UPET calculations at the PET-OMat-S level supplied the density, elastic constant C33 and elastic constant C11 of the 10 crystals of space group P3m1 that contain oxygen collected here.

| crystal | density (g/cm³) | C33 (GPa) | C11 (GPa) |
|---|---|---|---|
| Mg3CdO4 | 3.872 | 163.27 | 158 |
| MgCdCo2O4 | 4.928 | 169.75 | 139 |
| CoCu4O5 | 5.589 | 214.70 | 152 |
| ZnCoO2 | 5.250 | 197.18 | 183 |
| MgZn3Cd2O6 | 5.418 | 180.04 | 150 |
| Zn2CdCuO4 | 5.789 | 175.35 | 150 |
| MgMnO2 | 3.485 | 142.99 | 159 |
| CdCo2O3 | 5.612 | 203.21 | 150 |
| MgHgO2 | 7.095 | 211.27 | 118 |
| MnZn2CdO4 | 5.383 | 173.49 | 149 |

Of all the crystals listed, MgHgO2 has the highest density (7.095 g/cm³) and MgMnO2 the lowest density (3.485 g/cm³). Where the density is higher, the elastic constant C33 is usually higher too. One pair that goes against it is Zn2CdCuO4 and CoCu4O5. Although Zn2CdCuO4 has the higher density, 5.789 g/cm³ compared with 5.589 g/cm³, its elastic constant C33 of 175.35 GPa is lower than the 214.70 GPa of CoCu4O5.